The table listed the elastic constant C13, Poisson's ratio and Debye temperature of 13 crystals that contain aluminium, calculated with PET-MAD-S 1.6 in UPET.

| crystal | structure | C13 (GPa) | Poisson's ratio | elastic Debye temperature (K) |
|---|---|---|---|---|
| AlB5As2P4 | P3m1 | 41.05 | 0.185 | 735.03 |
| AlWCN | P3m1 | 124.88 | 0.326 | 482.24 |
| ScAl8Cu4 | I4/mmm | 59.10 | 0.271 | 475.40 |
| Al3Ga2InP6 | P31m | 35.10 | 0.258 | 434.64 |
| TiAl2Rh | P-6m2 | 104.02 | 0.310 | 419.21 |
| Al7As6P | R3m | 33.88 | 0.256 | 397.39 |
| Ti3Al2W | P4/mmm | 90.78 | 0.299 | 390.04 |
| TiAl5 | P-3m1 | 62.86 | 0.378 | 361.66 |
| AlGa4As5 | I-4m2 | 45.92 | 0.241 | 332.02 |
| AlCuAg | P3m1 | 63.92 | 0.347 | 294.57 |
| AlGa4Sb5 | I-4m2 | 36.85 | 0.264 | 247.08 |
| Al3In3Sb5P | P3m1 | 29.12 | 0.290 | 238.12 |
| Hf2AlCu | Heusler | 112.75 | 0.409 | 190.62 |

Crystals with a higher Poisson's ratio tended to have a higher elastic constant C13 as well. Not every crystal followed this tendency. Al3In3Sb5P, with a Poisson's ratio of 0.290, had a higher Poisson's ratio than AlGa4As5 (0.241), yet its elastic constant C13 of 29.12 GPa was lower than the 45.92 GPa of AlGa4As5. Calculations of this kind did not show whether all of these crystals can be made, and some of them exist only on paper.